Worked example: band gaps of crystals that contain hydrogen

Here we look at 8 crystals that contain hydrogen. Their band gaps were calculated with HSE03, using the unnamed code, and are collected in the table. Before these calculations, the structures were relaxed with a different method, r2SCAN. The mean atomic mass is taken from the formula, not computed in the calculations.

```
crystal      structure  mean atomic mass (u)  band gap (eV)
Cu2HN              R3m                    36           0.00
Ag2HN              R3m                    58           0.00
MnHO2           Pmn2_1                    22           1.91
FeHO2           Pmn2_1                    22           2.38
CoHO2             Pnnm                    23           3.13
K2Na2H4SeS3         Cm                    25           3.72
Li2HN              R3m                     7           3.79
AlHO2           Pmn2_1                    15           7.60
```

Here the mean atomic mass and the band gap tend to move in opposite directions. Check K2Na2H4SeS3 and MnHO2 for yourself. K2Na2H4SeS3 has the higher mean atomic mass (25 u, against 22 u for MnHO2), yet its band gap (3.72 eV) is larger than that of MnHO2 (1.91 eV). The 3 crystals that contain nitrogen have a mean band gap of 1.26 eV. The others have a mean of 3.75 eV.